Values of density and minimum optical phonon frequency for 9 crystals of three elements follow. They were calculated with PET-MAD-S 1.6 in UPET 0.3.1.

| crystal | structure | density (g/cm³) | min. optical phonon at Γ (cm⁻¹) |
|---|---|---|---|
| HfTi2C3 | I4/mmm | 7.78 | 165 |
| KBeSb | P6_3/mmc | 3.38 | 47 |
| ScInN2 | Pna2_1 | 5.20 | 100 |
| Ta3VS10 | Pmm2 | 5.01 | −249 |
| Al2CuAg | P3m1 | 6.19 | 75 |
| TiMoN2 | P-3m1 | 7.21 | 202 |
| Cd2Sb2O7 | C2/m | 5.61 | 86 |
| Al4Sb3As | Amm2 | 4.09 | 47 |
| NbSbSe4 | Cmmm | 5.47 | −117 |

HfTi2C3 has the highest density (7.78 g/cm³), KBeSb the lowest density (3.38 g/cm³). A higher minimum optical phonon frequency tends to go with a higher density, with some exceptions. Compared with Ta3VS10, KBeSb has the higher minimum optical phonon frequency (47 cm⁻¹ against −249 cm⁻¹), yet its density of 3.38 g/cm³ is lower than the 5.01 g/cm³ of Ta3VS10.

The table gives imaginary frequencies as negative values. Any such value means that the structure is not stable in this form.